# Table of band gaps for crystals of space group C2/m that contain indium

Calculations with SCAN in VASP 6.6.1 gave band gaps for 9 crystals of space group C2/m that contain indium. The table collects the results. These calculations start from structures relaxed with PBEsol. No calculation enters the mean atomic mass. It is fixed by the composition.

| crystal | mean atomic mass (u) | band gap (eV) |
|---|---|---|
| ZnIn | 90.1 | 0.00 |
| Sc3InN4 | 38.2 | 1.37 |
| InSb | 118.3 | 0.00 |
| InAg | 111.3 | 0.00 |
| In6Sn | 115.4 | 0.00 |
| AlIn2Cu3O6 | 45.3 | 1.05 |
| GaInO3 | 46.5 | 2.25 |
| Ga2InCu3O6 | 45.1 | 0.95 |
| Al5InN6 | 27.8 | 4.06 |

Where the mean atomic mass is higher, the band gap is usually smaller. One exception is GaInO3. Its mean atomic mass of 46.5 u exceeds the 45.1 u of Ga2InCu3O6. Its band gap, 2.25 eV, is nevertheless larger than the 0.95 eV of Ga2InCu3O6.